This exercise uses calculated data for 12 copper vacancies. The table gives defect formation energy and outward shift of the neighbours, obtained with MACE-MPA-0 in MACE.

| crystal | crystal structure | defect | defect formation energy (eV) | mean outward shift of neighbours (Å) |
|---|---|---|---|---|
| Cu3Pt | Cu3Au type | Cu vacancy, cell of 31 atoms | 1.212 | −0.024 |
| Cu3SbTe4 | I-42m | Cu vacancy (site 1 of 2), cell of 39 atoms | 0.442 | −0.056 |
| Co3CuN | Pm-3m | Cu vacancy, cell of 34 atoms | 1.248 | 0.005 |
| Cu2H | R-3m | Cu vacancy, cell of 35 atoms | 0.473 | 0.034 |
| InCuAu2 | P4/mmm | Cu vacancy, +1% biaxial strain in the (001) plane, cell of 31 atoms | 0.058 | −0.003 |
| MgCu2 | cubic Laves | Cu vacancy, cell of 23 atoms | 0.827 | −0.044 |
| TiAlCu6 | Pmm2 | Cu vacancy (site 1 of 4), cell of 31 atoms | 1.089 | −0.030 |
| YZnCuP2 | P3m1 | Cu vacancy, cell of 29 atoms | 0.524 | 0.043 |
| NiCuSi | half-Heusler | Cu vacancy, cell of 23 atoms | −0.625 | −0.666 |
| CuAg2Mo2 | I4mm | Cu vacancy, cell of 24 atoms | 1.267 | −0.025 |
| GaCu6Pt | P4/mmm | Cu vacancy (next to 8 Cu and 4 Ga), cell of 31 atoms | 0.622 | −0.022 |
| CuPd2Sn | Pmmm | Cu vacancy (next to 8 Pd and 4 Sn), cell of 31 atoms | 0.387 | −0.013 |

Of all the crystals, the Cu vacancy in CuAg2Mo2 has the highest defect formation energy, with 1.267 eV. At the other end stands the Cu vacancy in NiCuSi, with −0.625 eV. Sorting by the defect formation energy does not put the outward shift of the neighbours in any clear order. The two quantities appear unrelated here.

All defects here carry no charge. The energies refer to exchange of atoms with the pure elements.